# Mean nearest-neighbour distance, band gap and lattice parameter c of crystals of space group Pmn2_1 that contain nitrogen: Calculated Values

This table covers 6 crystals of space group Pmn2_1 that contain nitrogen. Their mean nearest-neighbour distance, band gap and lattice parameter c come from r2SCAN calculations run in GPAW.

```
crystal  mean nearest-neighbour distance (Å)  band gap (eV)  c (Å)
In2AsN                                2.2859            0.0   6.30
NbBrN                                 2.1249            0.0   4.98
VWN2                                  1.9274            0.0   5.54
Zn3MoN4                               1.9177            2.4   5.29
GaAlN2                                1.9044            3.4   5.11
B2PN                                  1.6806            0.6   4.75
```

VWN2 and GaAlN2 have nearly the same mean nearest-neighbour distance, 1.9274 Å and 1.9044 Å, but clearly different band gaps: 0.0 eV and 3.4 eV. Where the mean nearest-neighbour distance is larger, the band gap is usually smaller. The tendency fails for Zn3MoN4 and B2PN. Although Zn3MoN4 has the larger mean nearest-neighbour distance, 1.9177 Å against 1.6806 Å, its band gap of 2.4 eV is larger than the 0.6 eV of B2PN.